## Crystals that contain carbon: elastic constant C44 and shear modulus

This table summarises the elastic constant C44 and shear modulus of 19 crystals that contain carbon. The values are not measured but were calculated with PET-OMat-S in UPET. It should be kept in mind that the mean atomic mass is determined by the formula, not by the calculations.

```
crystal,structure,mean atomic mass (u),C44 (GPa),shear modulus (GPa)
Ta3Nb2C5,R-3m,78.87,204,169
Zr2CrCN2,P-3m1,45.74,159,154
LuNbC2,R-3m,72.97,168,152
HfCrC2,P4/mmm,63.63,126,139
SiSnC2,I-42d,42.70,159,122
TaNbV2CN3,P4mm,53.72,66,117
Fe3RuC4,R3,39.58,101,116
TiAlMoC,P-3m1,45.70,119,114
PrMn3C2,P6/mmm,54.96,124,94
TiNbInC,P-6m2,66.90,90,89
TiTaC,P3m1,80.28,54,83
TiMoC,I-4m2,51.94,51,68
In2Co3Ni3C2,P-4m2,60.65,50,66
Gd3SbC,Pm-3m,121.10,40,50
TiSiC2,P-4m2,24.99,30,49
TaRuCN,P3m1,77.01,25,48
Mn6Ni2CN,P4/mmm,47.30,36,45
Zn2Ga2C3,R3m,43.75,44,42
RbAgC2N2,R-3,40.90,3,4
```

At the extremes of the table are Ta3Nb2C5, whose shear modulus of 169 GPa is the highest shear modulus listed, and RbAgC2N2, whose shear modulus of 4 GPa is the lowest shear modulus. A higher shear modulus is, for the most part, accompanied by a higher elastic constant C44.

TaNbV2CN3 departs from this tendency. Its shear modulus is higher than that of PrMn3C2 (117 GPa against 94 GPa), yet its elastic constant C44 is lower (66 GPa against 124 GPa). Separating out the 4 crystals that contain niobium gives a mean shear modulus of 132 GPa for this group and 80 GPa for the others.